For 12 films with (11-20) faces, the work function and density of states near the Fermi level were calculated with r2SCAN using VASP and are given below. These calculations start from structures relaxed with PBEsol.

```
crystal         crystal structure    film  work function (eV)  DOS within 0.2 eV of the Fermi level (states/eV per atom)
Al6Ni(11-20)                 R-3m   5.6 Å               4.257                                                       0.39
BaSi2(11-20)               P6/mmm  16.4 Å               3.082                                                       0.40
CoPdO2(11-20)                R-3m   5.6 Å               4.811                                                       0.44
NbN(11-20)                WC type   7.3 Å               4.139                                                       0.49
PdS(11-20)              NiAs type  10.8 Å               5.205                                                       0.50
TaNbC2(11-20)               P-6m2   4.5 Å               3.942                                                       0.54
NiPdSi(11-20)                P3m1   7.9 Å               4.885                                                       0.55
SrAl2(11-20)               P6/mmm  11.6 Å               3.791                                                       0.72
WMoN(11-20)                   R3m   4.3 Å               4.102                                                       0.72
ZnCuSe2(11-20)                R3m   5.8 Å               5.841                                                       0.85
TaRu(11-20)                  R-3m   8.7 Å               3.992                                                       0.98
AgRu(11-20)               WC type   4.0 Å               4.365                                                       1.56
```

At the extremes of density of states near the Fermi level lie AgRu(11-20), with 1.56 states/eV per atom, and Al6Ni(11-20), with 0.39 states/eV per atom. No consistent trend connects the work function with the density of states near the Fermi level here.